## Defect formation energy, outward shift of the neighbours and maximum shift of a host atom in a set of point defects in crystals that contain tantalum

This table collects PET-OMat-S results for the defect formation energy, outward shift of the neighbours and maximum shift of a host atom of 8 point defects in crystals that contain tantalum. I performed the calculations with UPET.

```
crystal     crystal structure                                             defect  defect formation energy (eV)  mean outward shift of neighbours (Å)  max. shift of a host atom (Å)
Hf2TaNbN4                P3m1                Ta-on-Nb antisite, cell of 32 atoms                        −0.095                                 −0.02                           0.02
TiTaCN                 P4/mmm                  C-on-N antisite, cell of 32 atoms                         0.827                                 −0.04                           0.05
TaCo2Ru                P4/mmm                Ru-on-Ta antisite, cell of 32 atoms                         1.794                                 −0.05                           0.05
TaAl3                  I4/mmm  Ta-on-Al antisite (site 2 of 2), cell of 36 atoms                         0.774                                  0.00                           0.07
TaMo3N4                 P-3m1                       Ta vacancy, cell of 31 atoms                         0.676                                  0.02                           0.08
Zr2Ta5C7                 C2/m                       Zr vacancy, cell of 27 atoms                         5.090                                  0.01                           0.11
Ta2W2Si7Ge                 Cm         Si vacancy (site 3 of 7), cell of 35 atoms                         2.221                                  0.00                           0.11
LiTaO3                    R3c                Li-on-Ta antisite, cell of 40 atoms                        12.390                                  0.09                           0.33
```

In terms of outward shift of the neighbours, the Li-on-Ta antisite in LiTaO3 (0.09 Å) and the Ru-on-Ta antisite in TaCo2Ru (−0.05 Å) mark the two ends of the set. As a rule, though not without exceptions, the crystals with a larger outward shift of the neighbours are also those whose maximum shift of a host atom is larger. Compare the Ta-on-Nb antisite in Hf2TaNbN4 and the Ru-on-Ta antisite in TaCo2Ru. The outward shift of the neighbours of the Ta-on-Nb antisite in Hf2TaNbN4 is larger (−0.02 Å against −0.05 Å), but its maximum shift of a host atom is smaller (0.02 Å against 0.05 Å), contrary to the tendency. All defects are neutral, and their energies refer to atoms exchanged with the pure elements.